**Results for crystals that contain arsenic: elastic constant C13, elastic constant C44 and volume per atom**

For 8 crystals that contain arsenic, the table reports the elastic constant C13, elastic constant C44 and volume per atom as calculated with PBEsol in the unnamed code.

<table>
<tr><th>crystal</th><th>structure</th><th>C13 (GPa)</th><th>C44 (GPa)</th><th>volume per atom (Å³)</th></tr>
<tr><td>Ca6As3P</td><td>R-3m</td><td>28</td><td>19.6</td><td>30.95</td></tr>
<tr><td>AlIn2AsP2</td><td>P3m1</td><td>39</td><td>29.6</td><td>24.50</td></tr>
<tr><td>Ga2SbAs</td><td>P3m1</td><td>29</td><td>30.6</td><td>25.60</td></tr>
<tr><td>Al3GaInAs5</td><td>R3m</td><td>36</td><td>32.4</td><td>23.82</td></tr>
<tr><td>Ga3As2P</td><td>P3m1</td><td>35</td><td>41.0</td><td>21.77</td></tr>
<tr><td>Zn2GeSnAs4</td><td>I-4</td><td>48</td><td>46.3</td><td>23.67</td></tr>
<tr><td>Al5InAsN5</td><td>P3m1</td><td>111</td><td>47.2</td><td>12.80</td></tr>
<tr><td>TaAs2</td><td>I4/mmm</td><td>90</td><td>77.0</td><td>16.29</td></tr>
</table>

The volume per atom and the elastic constant C13 mostly run in opposite directions: a larger volume per atom usually comes with a lower elastic constant C13. AlIn2AsP2 runs against this trend. Its volume per atom is larger than that of Ga3As2P (24.50 Å³ against 21.77 Å³), yet its elastic constant C13 is higher (39 GPa against 35 GPa).

Among the crystals that contain gallium, 3 in number, the elastic constant C13 averages 33 GPa. Among the rest it averages 63 GPa. No crystal here exceeds Al5InAsN5 in elastic constant C13 (111 GPa), and none falls below Ca6As3P (28 GPa).